The values in the table below are the bulk modulus, mean nearest-neighbour distance, Young's modulus and elastic constant C44 of 10 crystals that contain nickel, calculated with CHGNet 0.3.0 using the chgnet package.

```
crystal	structure	bulk modulus (GPa)	mean nearest-neighbour distance (Å)	Young's modulus (GPa)	C44 (GPa)
ScNiSb	half-Heusler	75	2.65	22	7.44
MnNiSb	half-Heusler	89	2.56	68	23.90
GaNi3	Cu3Au type	176	2.53	97	53.39
Ni3Ge	Cu3Au type	183	2.52	95	46.98
CaNi5	P6/mmm	134	2.49	149	58.57
Cs2NiF6	Fm-3m	16	2.12	9	5.00
Mg3NiO4	Pm-3m	136	2.12	178	77.91
K2NiF6	Fm-3m	23	2.05	27	10.40
HfNiO3	R-3	136	2.05	140	50.29
Na2NiF6	Fm-3m	37	1.99	35	13.70
```

Of all the crystals in the table, Mg3NiO4 has the highest Young's modulus, at 178 GPa, while Cs2NiF6 has the lowest, at 9 GPa. The Young's modulus and the elastic constant C44 broadly go together here, so that a higher Young's modulus usually comes with a higher elastic constant C44. Not every pair fits, though. HfNiO3 has a Young's modulus of 140 GPa and GaNi3 one of 97 GPa, so HfNiO3 is the one with the higher Young's modulus, and still its elastic constant C44 of 50.29 GPa is lower than the 53.39 GPa of GaNi3. If you separate out the 3 crystals that contain fluorine, their mean Young's modulus is 24 GPa, against 107 GPa for the remaining ones.